Below you find the substitution energy, distance to the site's neighbours and change in volume per atom of 12 point defects in crystals that contain silicon. None of these values were measured. They were calculated with SevenNet-l3i5 in SevenNet.

```json
[
  {"crystal": "HfSi2", "crystal structure": "Fddd", "defect": "Ta-doped, cell of 36 atoms", "substitution energy (eV)": 0.11, "mean distance to neighbours (Å)": 2.920, "change in volume (%)": -0.92},
  {"crystal": "TiNbSi4", "crystal structure": "F222", "defect": "Mn-doped, cell of 36 atoms", "substitution energy (eV)": 1.46, "mean distance to neighbours (Å)": 2.830, "change in volume (%)": -0.83},
  {"crystal": "W3MoSi8", "crystal structure": "Pmmm", "defect": "In-doped, cell of 24 atoms", "substitution energy (eV)": 2.81, "mean distance to neighbours (Å)": 2.722, "change in volume (%)": 2.98},
  {"crystal": "Si7Ge", "crystal structure": "R3", "defect": "Sb-doped, cell of 32 atoms", "substitution energy (eV)": 0.31, "mean distance to neighbours (Å)": 2.641, "change in volume (%)": 1.03},
  {"crystal": "Si", "crystal structure": "I4_1/amd", "defect": "As-doped, cell of 32 atoms", "substitution energy (eV)": 0.24, "mean distance to neighbours (Å)": 2.635, "change in volume (%)": 1.02},
  {"crystal": "Si2GeSn", "crystal structure": "P3m1", "defect": "Sb-doped, cell of 36 atoms", "substitution energy (eV)": 0.19, "mean distance to neighbours (Å)": 2.623, "change in volume (%)": 0.05},
  {"crystal": "Si3Sn", "crystal structure": "P-4m2", "defect": "Ga-doped, cell of 32 atoms", "substitution energy (eV)": -0.41, "mean distance to neighbours (Å)": 2.466, "change in volume (%)": -1.18},
  {"crystal": "CoNi3Si8", "crystal structure": "Pm-3m", "defect": "Sb-doped, cell of 24 atoms", "substitution energy (eV)": 1.49, "mean distance to neighbours (Å)": 2.455, "change in volume (%)": 3.90},
  {"crystal": "SiSn3O8", "crystal structure": "Cmmm", "defect": "Cl-doped, cell of 24 atoms", "substitution energy (eV)": 3.15, "mean distance to neighbours (Å)": 2.416, "change in volume (%)": 9.35},
  {"crystal": "Co3NiSi8", "crystal structure": "Pmmm", "defect": "Cu-doped, cell of 24 atoms", "substitution energy (eV)": 2.38, "mean distance to neighbours (Å)": 2.413, "change in volume (%)": 1.78},
  {"crystal": "Hf2SiSnO8", "crystal structure": "I-4m2", "defect": "Ge-doped, cell of 48 atoms", "substitution energy (eV)": -1.65, "mean distance to neighbours (Å)": 1.753, "change in volume (%)": -1.65},
  {"crystal": "SiO2", "crystal structure": "P3_121", "defect": "H-doped, cell of 27 atoms", "substitution energy (eV)": 5.92, "mean distance to neighbours (Å)": 1.642, "change in volume (%)": 0.48}
]
```

The substitution energy and the distance to the site's neighbours do not follow each other in any clear way. Knowing one does not tell you the other in this table. We treat only neutral defects. The defect energies are given for exchange of atoms with the pure elements.